# The electron affinity and ionisation energy of films with (11-20) faces

Using PW91 calculations run in SIESTA, the electron affinity and ionisation energy were determined for 13 films with (11-20) faces. The results are shown below. The crystal structures were not relaxed with the method used for the properties but, in a preceding step, with PBEsol.

```
crystal,crystal structure,film,electron affinity (eV),ionisation energy (eV)
MgZnCd2S4(11-20),P3m1,4.0 Å,3.321,6.40
Mg3HgTe3S(11-20),P3m1,8.9 Å,3.399,5.42
KNaI2(11-20),R-3m,4.7 Å,1.341,5.38
AlInP2(11-20),R3m,6.0 Å,4.792,5.37
ScZnInO4(11-20),R3m,5.1 Å,3.463,5.29
Cd4HgTe5(11-20),R3m,6.9 Å,3.521,5.09
AlBN2(11-20),R3m,8.5 Å,2.642,5.02
Ga2AsN(11-20),P3m1,5.4 Å,4.402,5.01
CdGeN2(11-20),P3m1,8.2 Å,4.793,4.90
In2SbP(11-20),P3m1,8.7 Å,3.655,4.87
Si(11-20),P6_3/mmc,"9.6 Å, H-capped",3.463,4.84
TiSiC2(11-20),P6_3mc,8.1 Å,3.428,4.03
K4ZnAsP(11-20),R3m,14.1 Å,1.828,2.37
```

Comparing the electron affinity with the ionisation energy across the table reveals no clear trend. The electron affinity ranges from 1.341 eV for KNaI2(11-20) to 4.793 eV for CdGeN2(11-20).